**Calculated density of states near the Fermi level and lattice parameter a of crystals of space group P6_3/mmc that contain carbon**

Using Quantum ESPRESSO with rVV10, density of states near the Fermi level and lattice parameter a were computed for 7 crystals of space group P6_3/mmc that contain carbon, and these values make up the table below. Unlike the other columns, the mean atomic mass comes from the chemical formula, not from the calculations.

| crystal | DOS within 0.2 eV of the Fermi level (states/eV per atom) | mean atomic mass (u) | a (Å) |
|---|---|---|---|
| TiC | 0.1 | 29.94 | 3.6312 |
| TaC | 0.4 | 96.48 | 3.7355 |
| HfC | 0.1 | 95.25 | 3.8660 |
| GaMo2C | 0.6 | 68.41 | 3.0844 |
| Ta2GaC | 0.4 | 110.91 | 3.1353 |
| V2AlC | 0.6 | 35.22 | 2.9124 |
| Nb2GaC | 0.5 | 66.89 | 3.1639 |

Next, set lattice parameter a against density of states near the Fermi level. On the whole, the crystals with a larger lattice parameter a are those with a lower density of states near the Fermi level. Compare TaC with TiC. With 3.7355 Å against 3.6312 Å, TaC has the larger lattice parameter a, and still its density of states near the Fermi level is higher: 0.4 states/eV per atom against 0.1 states/eV per atom. Among the crystals, 3 contain gallium. Their mean lattice parameter a is 3.1279 Å, while that of the others is 3.5363 Å. At the top of the range stands HfC, with a lattice parameter a of 3.8660 Å. At the bottom stands V2AlC, with 2.9124 Å.